Computed distance to the site's neighbours and change in volume per atom of phosphorus-doped crystals

We run PBEsol calculations in VASP 6.6.1 on 8 phosphorus-doped crystals and collect their distance to the site's neighbours and change in volume per atom in the table below.

| crystal | crystal structure | defect | mean distance to neighbours (Å) | change in volume (%) |
|---|---|---|---|---|
| ZrPtSi | half-Heusler | P-doped, cell of 24 atoms | 2.6616 | 0.00 |
| Cd2HgTe3 | P3m1 | P-doped, cell of 24 atoms | 2.4917 | -3.04 |
| Cd3Hg3Se4S2 | P3m1 | P-doped, cell of 36 atoms | 2.4655 | -0.95 |
| Cr2CdSe4 | spinel | P-doped, cell of 28 atoms | 2.4034 | -1.17 |
| TaC | I4/mmm | P-doped, −1.6% biaxial strain in the (001) plane, cell of 32 atoms | 2.3691 | 1.28 |
| Si3Ge | Pmma | P-doped, cell of 32 atoms | 2.3385 | -0.80 |
| Cu2O | Pn-3m | P-doped, cell of 24 atoms | 2.1267 | 5.80 |
| NaNO3 | R-3c | P-doped, cell of 30 atoms | 1.4886 | 1.87 |

P-doped ZrPtSi has the largest distance to the site's neighbours in the table, 2.6616 Å, and P-doped NaNO3 has the smallest, 1.4886 Å. If we compare any two crystals, the one with the larger change in volume per atom most often has the smaller distance to the site's neighbours. Not every pair follows it. P-doped ZrPtSi has a change in volume per atom of 0.00 % and P-doped Cr2CdSe4 one of -1.17 %, but the distance to the site's neighbours of P-doped ZrPtSi is 2.6616 Å, which is larger than the 2.4034 Å of P-doped Cr2CdSe4.